Crystals that contain cadmium: band gap and effective electron mass

For 9 crystals that contain cadmium, the band gap and effective electron mass were calculated with vdW-DF-cx using SIESTA. The results are collected in the following table. All calculations start from geometries relaxed with PBEsol. Unlike the other columns, the mean atomic mass is not obtained from the calculations but from the composition.

| crystal | band gap (eV) | mean atomic mass (u) | electron mass (mₑ) |
|---|---|---|---|
| Cs2MgCdBr6 (P-3m1) | 3.4 | 88.20 | 0.44 |
| Cs2MgCdBr6 (P-6m2) | 3.4 | 88.20 | 0.41 |
| CsCdBr3 (P6_3/mmc) | 3.1 | 97.01 | 0.32 |
| ZnCdW2O8 (P2) | 2.9 | 56.12 | 1.88 |
| MgZn2CdS4 (R3m) | 1.8 | 49.46 | 0.18 |
| Cd8Se3S5 (P3m1) | 0.8 | 81.03 | 0.10 |
| MgZn2CdO4 (Amm2) | 0.8 | 41.43 | 0.19 |
| Cd5TeS4 (I-4m2) | 0.6 | 81.79 | 0.10 |
| CdPbSeS (R3m) | 0.6 | 107.66 | 0.21 |

In most cases, a crystal with a larger effective electron mass also has a larger band gap. The tendency does not hold for ZnCdW2O8 and Cs2MgCdBr6 (P-6m2). Although the effective electron mass of ZnCdW2O8 is larger (1.88 mₑ, compared with 0.41 mₑ), its band gap of 2.9 eV is smaller than the 3.4 eV of Cs2MgCdBr6 (P-6m2).